### Data on crystals of four elements: longitudinal speed of sound and Debye temperature

For 12 crystals of four elements, the longitudinal speed of sound and Debye temperature given here were obtained from PET-OMat-S+D3(BJ) calculations carried out with UPET 0.3.1.

```
crystal,longitudinal speed of sound (km/s),elastic Debye temperature (K)
Y2VAlO7 (Cm),6.597,441
Al7Sb3As3P (P1),5.424,345
GaInBP3 (P3m1),5.467,329
GaIn4AsP4 (Cm),4.708,293
Ga5Sb3AsP (P1),4.436,287
Mg3Zn5Te2Se6 (P1),4.091,232
MgAlSe2I (P2/m),3.752,225
In5CuSe4S4 (Cmm2),3.452,214
Mg2Hg2SeS3 (Fmm2),3.775,193
Cs4Sn3PbBr12 (Im-3m),2.805,142
Cs5Sr2BiSb2 (I4mm),2.454,125
CsSrI2Cl (Pm),2.492,115
```

The Debye temperature and the longitudinal speed of sound tend to rise together: where the Debye temperature is higher, the longitudinal speed of sound is mostly higher too. The tendency does not hold for every pair. Al7Sb3As3P has the higher Debye temperature (345 K against 329 K for GaInBP3), yet its longitudinal speed of sound of 5.424 km/s is lower than that of GaInBP3, at 5.467 km/s. It should be kept in mind that calculations like these leave open whether all of the crystals can be made, as some exist only on paper.